## Calculated density and volume per atom of crystals of two elements

Consider the following 7 crystals of two elements. Their density and volume per atom were calculated using Quantum ESPRESSO at the PBE level, and the results are given in the table. PBE usually gives volumes slightly larger than measured, and so densities slightly too low.

| crystal | structure | density (g/cm³) | volume per atom (Å³) |
|---|---|---|---|
| TiAl | CsCl type | 3.8 | 16.170 |
| TiCu | R-3m | 6.4 | 14.534 |
| LaBi | NiAs type | 7.6 | 38.247 |
| Co4N | P-43m | 7.9 | 10.480 |
| Fe3Ni2 | Immm | 8.2 | 11.482 |
| NbCu | R-3m | 8.4 | 15.423 |
| LaRh2 | cubic Laves | 10.0 | 19.056 |

Of all the crystals listed, LaBi has the largest volume per atom (38.247 Å³) and Co4N the smallest (10.480 Å³). The volume per atom does not follow the density in any obvious way here. The density of a crystal equals its mean atomic mass over its volume per atom. Taking the mass in u and the volume in Å³, we multiply by 1.6605 to express the density in g/cm³.